**Degree of spin polarisation near the Fermi level, net spin moment per atom and density of states near the Fermi level across crystals that contain cobalt**

Calculated degree of spin polarisation near the Fermi level, net spin moment per atom and density of states near the Fermi level for 14 crystals that contain cobalt follow. Method: vdW-DF-C09, program: SIESTA 5.4.2. Structures were relaxed beforehand with PBEsol. The mass column is derived from the formula alone.

```json
[
  {"crystal": "Al2CoIr (P4/mmm)", "degree of spin polarisation (%)": 12, "net moment per atom (μB)": 0.04, "DOS within 0.2 eV of the Fermi level (states/eV per atom)": 0.327, "mean atomic mass (u)": 76.3},
  {"crystal": "Ga3Co2Ir (P4/mmm)", "degree of spin polarisation (%)": 17, "net moment per atom (μB)": 0.08, "DOS within 0.2 eV of the Fermi level (states/eV per atom)": 0.464, "mean atomic mass (u)": 86.5},
  {"crystal": "MnCo2 (I4/mcm)", "degree of spin polarisation (%)": 11, "net moment per atom (μB)": 0.79, "DOS within 0.2 eV of the Fermi level (states/eV per atom)": 1.172, "mean atomic mass (u)": 57.6},
  {"crystal": "Mn4Al5Co (P4/mmm)", "degree of spin polarisation (%)": 27, "net moment per atom (μB)": 0.88, "DOS within 0.2 eV of the Fermi level (states/eV per atom)": 0.475, "mean atomic mass (u)": 41.4},
  {"crystal": "Cr2CoSe4 (C2/m)", "degree of spin polarisation (%)": 43, "net moment per atom (μB)": 0.99, "DOS within 0.2 eV of the Fermi level (states/eV per atom)": 0.458, "mean atomic mass (u)": 68.4},
  {"crystal": "Co3Ni2Ir (P-3m1)", "degree of spin polarisation (%)": 44, "net moment per atom (μB)": 1.04, "DOS within 0.2 eV of the Fermi level (states/eV per atom)": 1.356, "mean atomic mass (u)": 81.1},
  {"crystal": "MnCoNi6 (P4/mmm)", "degree of spin polarisation (%)": 58, "net moment per atom (μB)": 1.07, "DOS within 0.2 eV of the Fermi level (states/eV per atom)": 1.211, "mean atomic mass (u)": 58.3},
  {"crystal": "Co7Ru (P4/mmm)", "degree of spin polarisation (%)": 26, "net moment per atom (μB)": 1.10, "DOS within 0.2 eV of the Fermi level (states/eV per atom)": 1.461, "mean atomic mass (u)": 64.2},
  {"crystal": "CoPt (WC type)", "degree of spin polarisation (%)": 65, "net moment per atom (μB)": 1.10, "DOS within 0.2 eV of the Fermi level (states/eV per atom)": 0.998, "mean atomic mass (u)": 127.0},
  {"crystal": "Co6NiAg (P-6m2)", "degree of spin polarisation (%)": 65, "net moment per atom (μB)": 1.33, "DOS within 0.2 eV of the Fermi level (states/eV per atom)": 0.846, "mean atomic mass (u)": 65.0},
  {"crystal": "FeCoNiPt (P2/m)", "degree of spin polarisation (%)": 55, "net moment per atom (μB)": 1.35, "DOS within 0.2 eV of the Fermi level (states/eV per atom)": 0.881, "mean atomic mass (u)": 92.1},
  {"crystal": "FeCoNi2 (Pmm2)", "degree of spin polarisation (%)": 53, "net moment per atom (μB)": 1.36, "DOS within 0.2 eV of the Fermi level (states/eV per atom)": 0.736, "mean atomic mass (u)": 58.0},
  {"crystal": "FeCoNi2 (F-43m)", "degree of spin polarisation (%)": 65, "net moment per atom (μB)": 1.36, "DOS within 0.2 eV of the Fermi level (states/eV per atom)": 1.124, "mean atomic mass (u)": 58.0},
  {"crystal": "Fe3CoNi2 (P3m1)", "degree of spin polarisation (%)": 56, "net moment per atom (μB)": 1.77, "DOS within 0.2 eV of the Fermi level (states/eV per atom)": 0.873, "mean atomic mass (u)": 57.3}
]
```

Crystals with a larger net spin moment per atom mostly have a higher degree of spin polarisation near the Fermi level as well. The tendency does not hold for FeCoNi2 (Pmm2) and CoPt. Despite a larger net spin moment per atom (1.36 μB against 1.10 μB), FeCoNi2 (Pmm2) has a lower degree of spin polarisation near the Fermi level, 53 % against 65 %. A further case runs against the trend. Co6NiAg has a net spin moment per atom of 1.33 μB and a degree of spin polarisation near the Fermi level of 65 %, while Fe3CoNi2 has 1.77 μB and 56 %, so Fe3CoNi2 has the larger net spin moment per atom of the two, yet its degree of spin polarisation near the Fermi level is lower.